Listed below are the bulk modulus, refractive index and shear modulus of 16 crystals that contain strontium, as calculated using PBEsol and the VASP 6.6.1 code.

```
crystal     structure  bulk modulus (GPa)  long-wavelength refractive index  shear modulus (GPa)
SrCl2            Pnnm                11.4                             1.631                  7.0
Sr3PCl3         Pm-3m                37.3                             2.112                 23.6
Ba2SrCl6        P-62m                40.4                             1.854                 17.9
SrMgTe2          R-3m                42.2                             2.725                 23.0
Sr3CaBr2N2         Pm                52.1                             2.266                 31.2
SrS2           I4/mcm                54.4                             2.403                 31.1
BaSrF4         P4/nmm                67.4                             1.535                 29.3
Sr4SeO3         Pm-3m                68.3                             2.126                 45.8
BaSr3F8         Pm-3m                70.3                             1.523                 31.8
SrMg2N2          P4mm                77.4                             2.393                 30.4
BaSr3O4         Pm-3m                88.5                             2.000                 52.0
Sr2ScNbO6        Amm2               140.2                             2.212                 69.1
BaSrZr2O6        Amm2               149.1                             2.187                 85.9
Sr2HfTiO6        Amm2               152.4                             2.218                 84.8
SrSn2PbO6      P4/mmm               159.7                             2.270                 89.9
BaSrTiSnO6      F-43m               167.1                             2.264                101.5
```

The refractive index is highest for SrMgTe2 (2.725) and lowest for BaSr3F8 (1.523). In the present data, the refractive index gives no reliable indication of the bulk modulus.

Although Sr3CaBr2N2 and SrSn2PbO6 have nearly the same refractive index (2.266 and 2.270), their bulk modulus differs markedly (52.1 GPa and 159.7 GPa). The mean refractive index is 1.894 for the 6 crystals that contain barium and 2.236 for the rest of the set.